For 13 bromine-doped crystals that contain tellurium, the table gives the distance to the site's neighbours, change in volume per atom and substitution energy. These are calculated values, obtained with PET-OMat-S+D3(BJ) in UPET 0.3.1.

```
crystal	crystal structure	defect	mean distance to neighbours (Å)	change in volume (%)	substitution energy (eV)
Mg4Te2SeS	Amm2	Br-doped, cell of 32 atoms	2.8625	2.30	1.002
Mo4TeSeS6	Pm	Br-doped, cell of 24 atoms	2.6089	1.25	0.884
MoTeSe	P-6m2	Br-doped, cell of 24 atoms	2.6113	1.01	0.609
Mo4TeSe4S3	Cm	Br-doped, cell of 24 atoms	2.5745	0.38	0.498
Ga4TeSe2S	P3m1	Br-doped, cell of 32 atoms	2.6964	2.16	0.480
Zn2TeSe	P2	Br-doped, cell of 24 atoms	2.8270	1.94	0.195
In4TeSe2S	P3m1	Br-doped, cell of 32 atoms	2.8511	0.92	0.006
Mg2TeSe	P-4m2	Br-doped, cell of 32 atoms	2.7745	-0.53	-0.223
Sb2TeSeS	P-1	Br-doped, cell of 30 atoms	3.0322	1.56	-0.312
Bi2Sb2Te3Se3	R3m	Br-doped, cell of 40 atoms	2.9978	0.09	-0.376
CdTe	P3_121	Br-doped, cell of 24 atoms	3.0155	-4.15	-0.627
Bi3SbTe6	R3m	Br-doped, cell of 30 atoms	3.0888	0.07	-0.726
Sb4Te3Se3	Pm	Br-doped, cell of 40 atoms	3.2002	0.35	-0.854
```

The largest distance to the site's neighbours in the table belongs to Br-doped Sb4Te3Se3, at 3.2002 Å. At the other end, Br-doped Mo4TeSe4S3 has the smallest distance to the site's neighbours, at 2.5745 Å. By and large, the substitution energy and the distance to the site's neighbours move in opposite directions here: where the substitution energy is higher, the distance to the site's neighbours is usually smaller.

Br-doped Mg4Te2SeS runs against this trend. Its substitution energy is higher than that of Br-doped Ga4TeSe2S (1.002 eV against 0.480 eV), yet its distance to the site's neighbours is larger (2.8625 Å against 2.6964 Å). Averaged over the 3 crystals that contain molybdenum, the distance to the site's neighbours is 2.5982 Å, compared with 2.9346 Å for the rest.

Only neutral defects are considered, and the energies assume atoms are exchanged with the pure elements.